## Crystals that contain tantalum, calculated elastic constant C13, elastic constant C33 and formation energy

Below are elastic constant C13, elastic constant C33 and formation energy of 8 crystals that contain tantalum. We calculated them with the unnamed plane-wave code at the PBEsol level. The mean atomic mass is not a calculated result. It follows from the formula.

```
crystal            C13 (GPa)  C33 (GPa)  mean atomic mass (u)  formation energy (eV/atom)
TaNbSe8 (P422)          14.6        137                  90.6                     -0.5680
ZrTaF6 (Fm-3m)          21.3        270                  48.3                     -2.8427
NaTaO2 (P6_3/mmc)       57.4        259                  59.0                     -2.2951
TaAl3Rh2 (P4mm)        151.4        208                  78.0                     -0.6676
TaAl2Ru (I-4m2)        161.0        241                  84.0                     -0.3230
Ta5CoMo4 (P4/mmm)      161.3        403                 134.7                     -0.1721
Ta2NbW5 (I4/mmm)       189.2        454                 171.8                     -0.0953
TaNb3C4 (R-3m)         206.4        564                  63.5                     -0.6494
```

The elastic constant C13 ranges from 14.6 GPa for TaNbSe8 to 206.4 GPa for TaNb3C4. Where the elastic constant C13 is higher, the elastic constant C33 is usually higher too. TaAl3Rh2 and ZrTaF6 go against this tendency. TaAl3Rh2 has the higher elastic constant C13 (151.4 GPa against 21.3 GPa), but its elastic constant C33 is lower (208 GPa against 270 GPa).